For 12 crystals with the cubic perovskite structure, we worked out the minimum direct gap, elastic constant C12 and shear modulus. The method was r2SCAN, and the program was VASP 6.6.1. The table shows the values.

```json
[
  {"crystal": "GeSiO3", "minimum direct gap (eV)": 2.8, "C12 (GPa)": 190.17, "shear modulus (GPa)": 143.2},
  {"crystal": "GaBiO3", "minimum direct gap (eV)": 2.4, "C12 (GPa)": 135.65, "shear modulus (GPa)": 107.4},
  {"crystal": "YAlO3", "minimum direct gap (eV)": 4.0, "C12 (GPa)": 131.81, "shear modulus (GPa)": 154.4},
  {"crystal": "CaGeO3", "minimum direct gap (eV)": 2.7, "C12 (GPa)": 127.00, "shear modulus (GPa)": 137.3},
  {"crystal": "CaSnO3", "minimum direct gap (eV)": 3.6, "C12 (GPa)": 88.11, "shear modulus (GPa)": 96.0},
  {"crystal": "KTaO3", "minimum direct gap (eV)": 3.2, "C12 (GPa)": 84.13, "shear modulus (GPa)": 135.0},
  {"crystal": "LaScO3", "minimum direct gap (eV)": 3.3, "C12 (GPa)": 82.70, "shear modulus (GPa)": 97.1},
  {"crystal": "SrHfO3", "minimum direct gap (eV)": 4.7, "C12 (GPa)": 81.83, "shear modulus (GPa)": 109.8},
  {"crystal": "SrZrO3", "minimum direct gap (eV)": 4.2, "C12 (GPa)": 78.03, "shear modulus (GPa)": 98.0},
  {"crystal": "KCdF3", "minimum direct gap (eV)": 5.6, "C12 (GPa)": 33.79, "shear modulus (GPa)": 24.0},
  {"crystal": "CaTlF3", "minimum direct gap (eV)": 4.9, "C12 (GPa)": 25.92, "shear modulus (GPa)": 26.9},
  {"crystal": "CsCdBr3", "minimum direct gap (eV)": 1.8, "C12 (GPa)": 17.76, "shear modulus (GPa)": 14.3}
]
```

The elastic constant C12 is highest for GeSiO3, at 190.17 GPa. It is lowest for CsCdBr3, at 17.76 GPa. Crystals with a higher elastic constant C12 mostly have a higher shear modulus as well. This is a trend, not a strict rule. Compare CaSnO3 with SrHfO3. The elastic constant C12 is higher for CaSnO3 (88.11 GPa) than for SrHfO3 (81.83 GPa). But the shear modulus of CaSnO3 (96.0 GPa) is lower than that of SrHfO3 (109.8 GPa). Of the crystals in the table, 9 contain oxygen. On average, their elastic constant C12 is 111.05 GPa. For the remaining ones it is 25.82 GPa.